The values below are calculated with PBE in the unnamed plane-wave code and cover the density, formation energy and minimum direct gap of 15 crystals that contain tin.

| crystal | structure | density (g/cm³) | formation energy (eV/atom) | minimum direct gap (eV) |
|---|---|---|---|---|
| SrTi2SnO6 | I-42m | 5.42 | −2.67 | 1.4 |
| Ca2TiSnO6 | P4/mmm | 4.53 | −2.55 | 2.5 |
| HfSn3O8 | P-4m2 | 7.77 | −1.94 | 1.2 |
| Si7Ge8Sn | Cm | 4.08 | 0.04 | 0.4 |
| Sr4HgSnS6 | P-3m1 | 4.52 | −1.48 | 1.3 |
| HfSnO4 | Pmmn | 8.56 | −2.43 | 1.7 |
| TiNiSn | half-Heusler | 7.10 | −0.54 | 1.2 |
| CaSn2PbO6 | P4/mmm | 7.03 | −1.68 | 2.2 |
| Si3SnO8 | P2/m | 5.04 | −2.23 | 2.8 |
| Ba2SrSn3O9 | Cmmm | 6.67 | −2.16 | 0.9 |
| KLaSn2O6 | Fm-3m | 6.18 | −1.99 | 1.1 |
| Sr2ZrSnO6 | P4/mbm | 5.73 | −2.74 | 2.8 |
| MgSn5O6 | P3m1 | 4.79 | −1.19 | 1.2 |
| ZnCd3Sn2Se5S | P3m1 | 4.88 | −0.48 | 0.7 |
| SnSiO4 | Cmmm | 5.72 | −1.97 | 1.8 |

The formation energy mostly decreases as the minimum direct gap increases: a larger minimum direct gap usually comes with a lower formation energy. Sr4HgSnS6 departs from this trend: its minimum direct gap is larger than that of Ba2SrSn3O9 (1.3 eV against 0.9 eV), yet its formation energy is higher (−1.48 eV/atom against −2.16 eV/atom). Another exception involves CaSn2PbO6 and SrTi2SnO6. The minimum direct gap of CaSn2PbO6 is larger, at 2.2 eV compared with 1.4 eV, but its formation energy of −1.68 eV/atom is higher than the −2.67 eV/atom of SrTi2SnO6. Calculations with PBE usually overestimate volumes slightly, which makes the densities slightly too low.